## Crystals of space group P-6m2 that contain sulfur: calculated Poisson's ratio and elastic constant C44

Here are the Poisson's ratio and elastic constant C44 I calculated for 6 crystals of space group P-6m2 that contain sulfur, using PET-MAD-S 1.6+D3(BJ) as implemented in UPET 0.3.1.

| crystal | Poisson's ratio | C44 (GPa) |
|---|---|---|
| WMoSe2S2 | 0.205 | 23 |
| Ga2SeS | 0.251 | 10 |
| Ga4Se3S | 0.254 | 10 |
| Al4Se3S | 0.258 | 7 |
| GaInSeS | 0.262 | 10 |
| Y4As2S3 | 0.284 | 31 |

The highest Poisson's ratio belongs to Y4As2S3 and the lowest Poisson's ratio belongs to WMoSe2S2, with values of 0.284 and 0.205. I looked for a link between the Poisson's ratio and the elastic constant C44, but within this table there is none that stands out.